## Table of mean nearest-neighbour distance, density and band gap for crystals of three elements

Calculations with SCAN in GPAW give the mean nearest-neighbour distance, density and band gap of the 15 crystals of three elements shown in the table. The mean atomic mass follows from the formula alone and is not computed.

```
crystal	mean nearest-neighbour distance (Å)	mean atomic mass (u)	density (g/cm³)	band gap (eV)
CsScBr3 (cubic perovskite)	2.939	83.5	4.334	0.0
KNbO3 (cubic perovskite)	2.156	36.0	4.734	2.1
Ga2SbAs (R3m)	2.507	84.0	5.446	0.0
Cd3TeSe2 (I-4m2)	2.683	103.8	5.670	0.8
PtMoS4 (Imma)	2.401	69.9	5.806	0.0
BaTiO3 (Amm2)	2.068	46.6	5.925	2.7
MgZn3O4 (Pm-3m)	2.124	35.6	6.160	1.8
BaZrO3 (cubic perovskite)	2.272	55.3	6.215	3.7
BaHgO2 (R-3m)	2.149	92.5	6.392	2.9
GeSnTe2 (P4/mmm)	3.068	111.6	6.415	0.0
LiGa2Ni (Heusler)	2.519	51.3	6.923	0.0
LiTlGe (half-Heusler)	2.768	94.6	7.224	0.0
NaTaN2 (R-3m)	2.199	58.0	8.142	1.6
VFeBi (half-Heusler)	2.535	105.3	10.452	0.7
TaVW2 (Pmmm)	2.716	149.9	16.125	0.0
```

Of the crystals in the table, 3 contain barium. Their mean band gap is 3.1 eV, against 0.6 eV for the others. The mean nearest-neighbour distance and the band gap tend to run in opposite directions: where the mean nearest-neighbour distance is larger, the band gap is usually smaller. An exception: Cd3TeSe2 has a larger mean nearest-neighbour distance than PtMoS4 (2.683 Å and 2.401 Å), but the band gap of Cd3TeSe2, 0.8 eV, is larger than that of PtMoS4, 0.0 eV.